## Crystals that contain selenium: calculated volume per atom and density

The table below lists the volume per atom and density of 12 crystals that contain selenium, calculated with PBE+D3(BJ) in GPAW 26.7.0. The mean atomic mass in the table is not a calculated result but follows directly from the chemical formula.

```
crystal	volume per atom (Å³)	mean atomic mass (u)	density (g/cm³)
SiGeSe2S2 (P2_1/m)	20.16	53.8	4.4
Al2Ga6TeSe7 (P3m1)	25.23	72.0	4.7
Sn2Se3S (Cm)	24.73	84.4	5.7
Zr2Sn3Se10 (C2/m)	25.11	88.6	5.9
Ti2TeSe3 (P-3m1)	21.47	76.7	5.9
ZrHf2SiSe8 (Amm2)	24.73	92.3	6.2
ZrNbSe4 (P-3m1)	22.24	83.3	6.2
ZrHfTeSeS2 (P3m1)	23.94	90.1	6.2
Re2Sn2SeS7 (P3m1)	19.91	76.1	6.3
Bi2Sb2Te3Se3 (Pm)	29.64	128.1	7.2
Pt2SeS3 (P3m1)	17.82	94.2	8.8
Pt3TeSe5 (P3m1)	20.39	123.1	10.0
```

Of the crystals listed, Pt3TeSe5 has the highest density (10.0 g/cm³) and SiGeSe2S2 the lowest (4.4 g/cm³). Crystals with a higher density generally have a higher mean atomic mass as well, although the trend is not without exceptions. The tendency does not hold for Re2Sn2SeS7 and Zr2Sn3Se10. The density is 6.3 g/cm³ for Re2Sn2SeS7 and 5.9 g/cm³ for Zr2Sn3Se10, while the mean atomic mass is 76.1 u and 88.6 u respectively, so the mean atomic mass of Re2Sn2SeS7 is lower. Since the atoms of Zr2Sn3Se10 take up more room (25.11 Å³ per atom against 19.91 Å³ for Re2Sn2SeS7), Zr2Sn3Se10 ends up less dense than Re2Sn2SeS7, even with heavier atoms.